Band gaps of crystals that contain selenium

Calculations with PW91, run in GPAW 26.7.0, provide the band gaps of the 7 crystals that contain selenium in the table below. A relaxation with r2SCAN+D3(BJ) precedes these calculations and supplies the structures. The mean atomic mass in the table follows from the formula rather than from the calculations.

```
crystal       structure  mean atomic mass (u)  band gap (eV)
ZrHfTi2Se8         P2/m                 83.10           0.00
In2TeSe             R3m                109.05           0.23
PtSnSe2S2          P3m1                 89.31           0.34
W3MoTe2Se3S3         Pm                102.98           0.52
W3MoTe2Se5S          Pm                110.80           0.70
W3MoTe2SeS5          Pm                 95.16           0.70
W3MoTe2Se6           Pm                114.71           0.76
```

Crystals with a larger band gap mostly have a higher mean atomic mass as well. Compare W3MoTe2SeS5 with In2TeSe: the band gap is 0.70 eV for W3MoTe2SeS5 and 0.23 eV for In2TeSe, while the mean atomic mass is 95.16 u and 109.05 u. So the crystal with the larger band gap here has the lower mean atomic mass.

Of all entries, W3MoTe2Se6 has the largest band gap, at 0.76 eV, and ZrHfTi2Se8 the smallest band gap, at 0.00 eV. On average, the band gap is 0.67 eV for the 4 crystals that contain molybdenum and 0.19 eV for the rest.

Measured band gaps are usually larger than those that PW91 gives.